The table below lists the band gaps of 7 crystals of space group P3_121 that contain oxygen, calculated with PBE in CP2K. The geometries were taken from an earlier relaxation with PBEsol. The mean atomic mass given in the table is not a calculated quantity. It follows directly from the chemical formula. Band gaps calculated with PBE are usually smaller than measured ones.

| crystal | band gap (eV) | mean atomic mass (u) |
|---|---|---|
| SiO2 | 5.806 | 20.0 |
| AlPO4 | 5.738 | 20.3 |
| SrLi2SiO4 | 4.901 | 24.2 |
| AlAsO4 | 3.945 | 27.7 |
| GaAsO4 | 3.204 | 34.8 |
| InAsO4 | 2.432 | 42.3 |
| AlBiO4 | 1.413 | 50.0 |

The largest band gap in the table belongs to SiO2, with 5.806 eV. At the other end of the range lies AlBiO4, with 1.413 eV. Sorting the crystals by mean atomic mass yields exactly the reverse of the order obtained by sorting them by band gap, without a single exception. Moving down the group for the element that varies gives AlAsO4 3.945 eV, GaAsO4 3.204 eV, InAsO4 2.432 eV, with a decrease in band gap at every step.